Listed are 16 crystals of space group Pm with their mean nearest-neighbour distance and density, as calculated with MACE-MPA-0 in MACE. The mean atomic mass follows directly from the composition and is not a result of the calculations.

\begin{tabular}{lrrr}
\hline
crystal & mean nearest-neighbour distance (Å) & mean atomic mass (u) & density (g/cm³) \\
\hline
CuAg2AuPd2Sn2 & 2.8281 & 116 & 10.98 \\
GeSnPb3C3 & 2.3208 & 106 & 8.33 \\
CoPdPt2Si2Ge2 & 2.4021 & 95 & 10.48 \\
Al3In3Co2Au2 & 2.5511 & 94 & 8.71 \\
Al2AgAu & 2.6421 & 90 & 8.54 \\
Co2PdPtGe4 & 2.3985 & 89 & 9.87 \\
Nb3Pd4WSi4 & 2.4779 & 83 & 9.44 \\
TiTa2NbV2C4 & 2.1210 & 65 & 9.12 \\
Al3InAs4 & 2.4932 & 62 & 4.14 \\
AlInAsP & 2.4559 & 62 & 4.14 \\
TaNb2VO10 & 1.8518 & 41 & 4.86 \\
Zn3CoO4 & 1.9964 & 40 & 5.35 \\
SiGeSnN4 & 1.8128 & 39 & 4.92 \\
SiGeSn2O8 & 1.9182 & 39 & 6.04 \\
Al3InN4 & 1.9244 & 31 & 4.40 \\
Mg2Sc2AlGaO8 & 1.9595 & 26 & 3.80 \\
\hline
\end{tabular}

Mg2Sc2AlGaO8 has the lowest density (3.80 g/cm³), and CuAg2AuPd2Sn2 the highest (10.98 g/cm³). Mean atomic mass and density tend to rise together, a higher mean atomic mass mostly going with a higher density. The tendency does not hold for GeSnPb3C3 and Co2PdPtGe4: the mean atomic mass of GeSnPb3C3 is higher (106 u against 89 u), while its density is lower (8.33 g/cm³ against 9.87 g/cm³). In GeSnPb3C3 the volume per atom is 21.2 Å³, against 14.9 Å³ in Co2PdPtGe4. This difference makes GeSnPb3C3 less dense than Co2PdPtGe4, even though its atoms are heavier. Averaged over the 4 crystals that contain palladium, the density is 10.19 g/cm³, compared with 6.03 g/cm³ for the rest.